The density, formation energy and mean nearest-neighbour distance of 7 crystals of space group Pmc2_1 are listed in the table below. All values were calculated with MACE-MPA-0 in MACE 0.3.16.

| crystal | density (g/cm³) | formation energy (eV/atom) | mean nearest-neighbour distance (Å) |
|---|---|---|---|
| MgZnSe2 | 4.029 | -0.98 | 2.5193 |
| HfSiO4 | 4.306 | -3.23 | 1.7603 |
| Ru2AsP | 8.698 | -0.40 | 2.3298 |
| NiPtSi2 | 9.386 | -0.58 | 2.3350 |
| VIrSi2 | 9.422 | -0.37 | 2.3468 |
| CoPtSi2 | 9.578 | -0.63 | 2.3018 |
| TaWSi2 | 11.919 | -0.18 | 2.4875 |

The highest formation energy in the table is found for TaWSi2 (-0.18 eV/atom), and the lowest formation energy for HfSiO4 (-3.23 eV/atom). In most cases, the formation energy is higher where the density is higher. One deviation is seen for CoPtSi2 compared with Ru2AsP: the density is higher for CoPtSi2 (9.578 g/cm³) than for Ru2AsP (8.698 g/cm³), whereas the formation energy of CoPtSi2 (-0.63 eV/atom) is lower than that of Ru2AsP (-0.40 eV/atom).